In this section we turn to 8 sheets that contain indium, whose electron affinity, minimum direct gap, ionisation energy and energy above the bulk were calculated with PBE+D3(BJ) using the unnamed plane-wave code and are set out in the table below.

| crystal | form | electron affinity (eV) | minimum direct gap (eV) | ionisation energy (eV) | energy above the bulk (J/m²) |
|---|---|---|---|---|---|
| GaIn2Se3 | 2 layers | 4.41 | 1.2 | 5.57 | 0.313 |
| In2Se3 | single layer | 4.17 | 1.3 | 5.42 | 0.230 |
| InTe | single layer | 3.84 | 1.7 | 5.46 | 0.298 |
| Ga3InSe4 | 2 layers | 4.27 | 1.3 | 5.57 | 0.312 |
| InS | 3 layers | 4.01 | 1.8 | 5.80 | 0.577 |
| In2SeS | 4 layers | 4.69 | 0.9 | 5.56 | 0.312 |
| InSe | single layer | 4.36 | 1.7 | 5.99 | 0.307 |
| GaIn3Se3S | 2 layers | 4.59 | 1.2 | 5.72 | 0.315 |

The electron affinity broadly moves against the minimum direct gap, so that crystals whose minimum direct gap is larger tend to have an electron affinity that is smaller. Compare InSe and In2Se3. Although the minimum direct gap of InSe is larger (1.7 eV against 1.3 eV), its electron affinity (4.36 eV) is larger than the 4.17 eV of In2Se3. The largest minimum direct gap in the table belongs to InS and the smallest to In2SeS, the two values being 1.8 eV and 0.9 eV.